## Table of density and minimum direct gap for crystals of two elements

The table lists 9 crystals of two elements with their density and minimum direct gap. All values were calculated with r2SCAN+rVV10 in VASP 6.6.1.

| crystal | structure | density (g/cm³) | minimum direct gap (eV) |
|---|---|---|---|
| CO2 | Pa-3 | 1.85 | 7.44 |
| GeH4 | C2/c | 2.13 | 1.56 |
| SiC | P6_3mc | 3.23 | 3.76 |
| ScN | rock salt | 4.30 | 1.27 |
| SiTe2 | P2_1/c | 4.65 | 1.45 |
| SrO | P4/nmm | 5.29 | 4.21 |
| B2Te5 | I4/m | 5.90 | 1.22 |
| WO3 | P4/ncc | 7.24 | 1.46 |
| WTe2 | R3m | 9.37 | 1.17 |

The density mostly falls as the minimum direct gap rises. Crystals with a larger minimum direct gap usually show a lower density. SrO and GeH4 form an exception. The minimum direct gap of SrO is 4.21 eV, against 1.56 eV for GeH4. The density of SrO is 5.29 g/cm³, which is higher than the 2.13 g/cm³ of GeH4. For the 3 crystals that contain tellurium, the density averages 6.64 g/cm³. For all others it averages 4.01 g/cm³.